Point defects in crystals that contain aluminium compared by distance to the site's neighbours and change in volume per atom

For 10 point defects in crystals that contain aluminium, we calculated the distance to the site's neighbours and change in volume per atom with PBEsol, using VASP 6.6.1. The results are collected in the table that follows.

| crystal | crystal structure | defect | mean distance to neighbours (Å) | change in volume (%) |
|---|---|---|---|---|
| Al3CuAg | P3m1 | In-doped, cell of 30 atoms | 2.89 | 2.885 |
| AlInSbAs | P3m1 | 25% Te | 2.87 | 4.021 |
| Al5CuWMo | P4/mmm | Co-doped, cell of 32 atoms | 2.74 | -0.912 |
| Al5Ni2Cu3 | Cm | 25% Co | 2.56 | -0.152 |
| VAlSe4 | I-4 | Mo-doped, cell of 30 atoms | 2.34 | 1.250 |
| YAl4N5 | R-3m | 20% C | 2.27 | 2.468 |
| AlN | rock salt | Sr-doped, cell of 54 atoms | 2.26 | 4.151 |
| Al6GaN7 | R3m | 16.7% Hg | 2.25 | 6.740 |
| Sc5AlN6 | P2/m | Zr-doped, cell of 24 atoms | 2.23 | 0.340 |
| AlIn3Cu4O8 | P2/m | 25% Zn | 1.93 | 1.975 |

Knowing the distance to the site's neighbours of a crystal here tells us little about its change in volume per atom.